### Lattice parameter a and density of crystals of space group P-4m2

The 16 crystals of space group P-4m2 in the table come with their lattice parameter a and density. These are EAM results from LAMMPS 22 Jul 2025. The column for mean atomic mass comes from the formula alone.

| crystal | a (Å) | density (g/cm³) | mean atomic mass (u) |
|---|---|---|---|
| Fe3Co2Ni7 | 3.545 | 8.655 | 58 |
| Fe2Co2Ni7Cu | 3.547 | 8.743 | 59 |
| Co3Ni3Cu2 | 3.552 | 8.892 | 60 |
| FeCo3Ni3Pt | 3.595 | 11.050 | 75 |
| Fe3Co2Cu7 | 3.623 | 8.575 | 61 |
| Fe4Ni7Pt5 | 3.627 | 14.052 | 101 |
| Co3Ni3PtW | 3.648 | 12.858 | 91 |
| FeNi3Pd3Pt | 3.717 | 11.939 | 93 |
| Cu7Ag2Pt3 | 3.719 | 13.265 | 104 |
| Fe2Ni3Au3 | 3.759 | 13.607 | 110 |
| Fe2Co3Au3 | 3.764 | 13.626 | 110 |
| FeNi3Pt4 | 3.766 | 16.527 | 127 |
| AlFeCo3Pd3 | 3.776 | 9.001 | 72 |
| Co3Pt3Mo2 | 3.814 | 14.436 | 119 |
| Cu7Ag2Au3 | 3.823 | 12.192 | 104 |
| Mg3Au8Pd | 5.383 | 13.270 | 146 |

The lattice parameter a ranges from 3.545 Å for Fe3Co2Ni7 to 5.383 Å for Mg3Au8Pd. In this table, lattice parameter a and mean atomic mass tend to rise together. Compare AlFeCo3Pd3 (lattice parameter a 3.776 Å, mean atomic mass 72 u) with Fe4Ni7Pt5 (lattice parameter a 3.627 Å, mean atomic mass 101 u). Here the crystal with the larger lattice parameter a has the lower mean atomic mass. The comparison of Cu7Ag2Au3 with FeNi3Pt4 gives one more exception. Here Cu7Ag2Au3 has the larger lattice parameter a of the two, at 3.823 Å compared with 3.766 Å. But Cu7Ag2Au3 has a lower mean atomic mass, at 104 u compared with 127 u for FeNi3Pt4. Compare AlFeCo3Pd3 and Co3Pt3Mo2. The lattice parameter a is almost equal (3.776 Å and 3.814 Å). The mean atomic mass is clearly different (72 u and 119 u). The mean lattice parameter a is 4.292 Å for the 3 crystals that contain palladium. It is 3.676 Å for all other entries.